This table collects calculated values of effective electron mass and band gap for 8 crystals that contain oxygen. The calculations used r2SCAN+rVV10 as implemented in VASP. The calculations start from structures relaxed with another method, r2SCAN. The column of mean atomic masses is taken from the formulas rather than computed. Such calculations cannot establish that all of these crystals can be made. Some of them have only been described on paper.

```
crystal     structure  electron mass (mₑ)  band gap (eV)  mean atomic mass (u)
Li2TiWO6       P4/mmm                0.28           0.59                    34
Mg2ZnCd5O8         Cm                0.18           0.85                    50
Al2CO           I-42d                0.37           2.27                    20
AlIn3O6            R3                0.23           2.37                    47
Sr2HfTiO6        Pmm2                1.33           2.68                    50
Nb2O5            Pmmn                0.66           2.69                    38
HfO2           P2_1/c                1.37           4.57                    70
Li2SO4         P2_1/c                0.64           6.84                    16
```

Crystals with a larger band gap tend to have a larger effective electron mass as well. Compare Li2SO4 with Sr2HfTiO6. The band gap is 6.84 eV for Li2SO4 and 2.68 eV for Sr2HfTiO6. The effective electron mass, however, is 0.64 mₑ for Li2SO4 and 1.33 mₑ for Sr2HfTiO6, so it is smaller for Li2SO4. Sr2HfTiO6 and Nb2O5 have nearly the same band gap, 2.68 eV and 2.69 eV. Their effective electron masses differ clearly, at 1.33 mₑ and 0.66 mₑ.